Calculated band gaps of crystals of 5 elements

The following entries cover 9 crystals of 5 elements. Their band gaps are calculated values, obtained with r2SCAN+D4 in VASP. Before these calculations, the structures were relaxed with PBE. The mean atomic mass requires no calculation beyond the formula itself.

| crystal | structure | band gap (eV) | mean atomic mass (u) |
|---|---|---|---|
| Mg2AlGaIn2O8 | Pm | 2.739 | 35.9 |
| Ca2Mg2CdCuS6 | P31m | 0.000 | 41.4 |
| AlGa2In3Cu6O12 | P-31m | 0.739 | 45.2 |
| NaLi2Ga3Se3S3 | P31m | 1.238 | 48.3 |
| Na2LiGa3Se3S3 | P31m | 1.310 | 49.6 |
| Al3GaSbAs2P | Amm2 | 0.993 | 56.7 |
| Mg2Zn2Te2SeS | P4mm | 0.000 | 68.2 |
| AlInHgSe2S2 | C2 | 1.656 | 80.6 |
| AlInHgTe2Se2 | C2 | 1.152 | 107.9 |

No consistent connection between the mean atomic mass and the band gap can be seen among these crystals.